For 13 crystals that contain boron, we calculated the minimum optical phonon frequency, Young's modulus and bulk modulus with PET-OMat-S, running UPET. Here is what came out.

| crystal | structure | min. optical phonon at Γ (cm⁻¹) | Young's modulus (GPa) | bulk modulus (GPa) |
|---|---|---|---|---|
| In4BSb5 | R3m | 24 | 44.9 | 42.0 |
| Ga3In2BSb6 | Pmm2 | 35 | 64.5 | 45.1 |
| Rh2B | Pnnm | 89 | 173.2 | 224.4 |
| CaTiB4C4 | P4/m | 122 | 249.8 | 162.5 |
| Cr3GaB4 | Pmmm | 129 | 282.4 | 216.7 |
| Fe3NiB2 | Cmcm | 130 | 305.6 | 230.7 |
| Co3B | P-3m1 | 132 | 170.0 | 195.7 |
| MnFe2CoB2 | Cm | 138 | 303.1 | 181.1 |
| GdB3C3 | R3m | 140 | 67.2 | 141.7 |
| Ta3VB4 | Pm | 155 | 503.2 | 276.9 |
| Fe4B3 | C2/c | 156 | 353.8 | 232.5 |
| Fe3CoB4 | Pm | 196 | 364.8 | 263.8 |
| B4As2PN | P-42m | 204 | 331.4 | 164.4 |

The minimum optical phonon frequency is highest for B4As2PN and lowest for In4BSb5, with values of 204 cm⁻¹ and 24 cm⁻¹. Where the minimum optical phonon frequency is higher, the Young's modulus is usually higher too. A case that breaks the pattern is GdB3C3 next to Cr3GaB4. Its minimum optical phonon frequency is higher, 140 cm⁻¹ compared with 129 cm⁻¹, and still its Young's modulus is lower, 67.2 GPa compared with 282.4 GPa. Ta3VB4 and B4As2PN break the tendency too, since B4As2PN reaches the higher minimum optical phonon frequency (204 cm⁻¹ against 155 cm⁻¹) but ends up with the lower Young's modulus (331.4 GPa against 503.2 GPa). The minimum optical phonon frequency barely separates MnFe2CoB2 from GdB3C3, at 138 cm⁻¹ and 140 cm⁻¹, while the Young's modulus does, at 303.1 GPa and 67.2 GPa.